# Calculated ionisation energy and electron affinity for films with (001) faces

This entry collects ionisation energy and electron affinity of 15 films with (001) faces. We calculated everything with PBE, using VASP. All geometries had been relaxed with PBEsol before this step.

\begin{tabular}{lrrrr}
\hline
crystal & crystal structure & film & ionisation energy (eV) & electron affinity (eV) \\
\hline
FeF2(001) & rutile & 7.1 Å & 4.200 & 4.17 \\
InSb(001) & Pa-3 & 11.9 Å & 4.273 & 4.17 \\
Si3Ge2(001) & C2/m & 10.6 Å, H-capped & 4.744 & 3.66 \\
Si(001) & diamond & 16.3 Å, H-capped & 4.873 & 3.96 \\
CdO(001) & rock salt & 4.7 Å & 4.918 & 4.90 \\
Hg2P3Cl(001) & C2/c & 7.5 Å & 5.250 & 5.20 \\
CsI(001) & rock salt & 11.4 Å & 5.425 & 1.45 \\
GeSnO4(001) & P-42\_1m & 12.2 Å & 5.797 & 5.73 \\
HfO2(001) & I4\_1/amd & 7.8 Å & 5.908 & 2.15 \\
SnSO(001) & P2\_13 & 8.6 Å & 5.997 & 5.26 \\
HfTiO4(001) & P2/c & 10.1 Å & 6.022 & 3.77 \\
LiAlO2(001) & P4\_12\_12 & 4.7 Å & 6.074 & 2.54 \\
Bi2O3(001) & Pccn & 5.6 Å & 6.468 & 4.89 \\
SiGeN2O(001) & P2\_1 & 19.2 Å & 6.479 & 3.66 \\
SnO2(001) & Pbcn & 10.5 Å & 7.268 & 6.61 \\
\hline
\end{tabular}

Knowing the electron affinity here doesn't tell you much about the ionisation energy. SnO2(001) comes out with the highest ionisation energy, 7.268 eV. The lowest ionisation energy belongs to FeF2(001), at 4.200 eV. On average, the ionisation energy is 6.103 eV for the 9 crystals that contain oxygen and 4.794 eV for the others.